Calculations with the unnamed plane-wave code at the PBE0 level have now been completed for 6 crystals that contain lead, and the table gives their density and volume per atom.

| crystal | density (g/cm³) | volume per atom (Å³) |
|---|---|---|
| Sn5PbSe6 (C2/m) | 6.4 | 27.4 |
| Sn5PbS6 (C2/m) | 5.6 | 24.7 |
| Zn2GePbP4 (I-4) | 5.1 | 21.9 |
| CaPbO3 (R-3) | 6.8 | 14.3 |
| ZnPbP2 (I-42d) | 5.8 | 23.9 |
| Sn5PbTe6 (C2/m) | 6.7 | 32.6 |

The largest volume per atom in the table belongs to Sn5PbTe6, at 32.6 Å³, and the smallest to CaPbO3, at 14.3 Å³. In this table, volume per atom and density show no clear relation to each other. Throughout this report, density equals mean atomic mass over volume per atom. Taking u and Å³ as units, a factor of 1.6605 converts the quotient to g/cm³.